Here are 8 crystals of space group P3m1 that contain phosphorus. Their lattice parameter a and density were calculated with AM05 in Quantum ESPRESSO.

```
crystal  a (Å)  density (g/cm³)
Ca2PI     4.32              3.1
In3As2P   4.26              5.3
In2AsP    4.23              5.2
Al4As3P   3.98              3.4
GaAlP2    3.85              3.2
In2PN     3.82              5.7
Ga2PN     3.51              4.9
Al2PN     3.46              2.7
```

Sorting by the density does not sort the lattice parameter a in any clear way. Split the table: the 3 crystals that contain nitrogen average 3.60 Å in lattice parameter a, the others 4.13 Å. Down the group, the lattice parameter a goes up step by step (Al2PN 3.46 Å, Ga2PN 3.51 Å, In2PN 3.82 Å). The lattice parameter a ranges from 3.46 Å for Al2PN to 4.32 Å for Ca2PI.